The table below lists 10 crystals that contain oxygen with their mean nearest-neighbour distance and density. All values were calculated with rSCAN in VASP 6.6.1.

\begin{tabular}{lrrr}
\hline
crystal & structure & mean nearest-neighbour distance (Å) & density (g/cm³) \\
\hline
BeO & zinc blende & 1.642 & 3.049 \\
Ba2TiSnO6 & Fm-3m & 2.170 & 6.670 \\
MgNi2O4 & I4\_1/a & 1.887 & 4.970 \\
TiSbO3 & P4mm & 1.966 & 5.495 \\
Sr2FeNiO6 & P4/mmm & 2.043 & 5.820 \\
NaCdO2 & P4/mmm & 2.241 & 5.757 \\
Cu2O & Pn-3m & 1.842 & 6.177 \\
HfTi3O8 & C2/m & 1.964 & 5.722 \\
SnO2 & rutile & 2.056 & 6.933 \\
Rb2CO3 & P6\_3/mcm & 1.833 & 3.747 \\
\hline
\end{tabular}

On the whole, a higher density goes with a larger mean nearest-neighbour distance in this table. Expect some exceptions. Compare Cu2O with TiSbO3: Cu2O has a higher density (6.177 g/cm³ versus 5.495 g/cm³), and still its mean nearest-neighbour distance of 1.842 Å is smaller than the 1.966 Å of TiSbO3.